Results for the electron affinity, mean nearest-neighbour distance, surface energy and minimum direct gap of films that contain tantalum

We calculated the electron affinity, mean nearest-neighbour distance, surface energy and minimum direct gap of 7 films that contain tantalum with r2SCAN+rVV10, using the unnamed plane-wave code, and collected the results in the table below.

| crystal | crystal structure | film | electron affinity (eV) | mean nearest-neighbour distance (Å) | surface energy (J/m²) | minimum direct gap (eV) |
|---|---|---|---|---|---|---|
| TaVO5(010) | P2_1/m | 5.6 Å | 4.80 | 1.76 | 0.75 | 2.6 |
| TaGaO4(010) | P2/c | 11.2 Å | 4.19 | 1.89 | 1.69 | 3.7 |
| TaInO4(001) | P2/c | 5.2 Å | 3.81 | 1.90 | 1.61 | 3.4 |
| SrTa2O6(11-20) | P-31m | 10.6 Å | 3.34 | 1.97 | 1.19 | 4.7 |
| LiTaO3(11-20) | R3c | 10.4 Å | 3.25 | 1.89 | 1.62 | 4.0 |
| LaTaO4(010) | P2/c | 17.0 Å | 2.67 | 1.99 | 0.90 | 4.4 |
| YTaO4(110) | C2/c | 9.5 Å | 1.09 | 1.95 | 1.45 | 4.5 |

The largest mean nearest-neighbour distance in the table was found for LaTaO4(010), at 1.99 Å, and the smallest for TaVO5(010), at 1.76 Å. Crystals with a larger mean nearest-neighbour distance mostly showed a larger minimum direct gap as well. The comparison of TaInO4(001) with LiTaO3(11-20) ran counter to this: a mean nearest-neighbour distance of 1.90 Å against 1.89 Å came with a minimum direct gap of 3.4 eV against 4.0 eV, so the minimum direct gap of TaInO4(001) was smaller.